Below are the minimum direct gap, volume per atom, birefringence and refractive index of 11 crystals of space group R-3m. They were calculated with the unnamed code, using r2SCAN+D3(BJ)-ATM.

| crystal | minimum direct gap (eV) | volume per atom (Å³) | birefringence, extraordinary less ordinary index | long-wavelength refractive index |
|---|---|---|---|---|
| AlGaCu2O4 | 2.7 | 10.317 | -0.3374 | 2.3 |
| GaCuO2 | 2.2 | 10.821 | -0.3126 | 2.3 |
| CdCN2 | 2.8 | 13.098 | 0.6509 | 2.0 |
| YCuO2 | 3.0 | 15.204 | -0.1588 | 2.2 |
| YAuO2 | 3.0 | 16.381 | -0.1152 | 2.3 |
| ZnCl2 | 5.1 | 21.246 | -0.1789 | 1.8 |
| Ba2CuO2F | 2.5 | 21.249 | -0.1341 | 1.9 |
| MgCl2 | 6.5 | 22.272 | -0.0697 | 1.7 |
| CdCl2 | 4.4 | 25.031 | -0.1540 | 1.8 |
| CaCl2 | 6.3 | 27.478 | -0.0665 | 1.6 |
| BaSrTe2 | 2.5 | 40.140 | 0.0062 | 2.3 |

Crystals with a larger minimum direct gap mostly had a lower refractive index. Against this tendency, the refractive index of YAuO2 (2.3) was higher than that of Ba2CuO2F (1.9), even though its minimum direct gap was larger (3.0 eV against 2.5 eV). The 4 crystals that contain chlorine had a mean refractive index of 1.7, the others one of 2.2.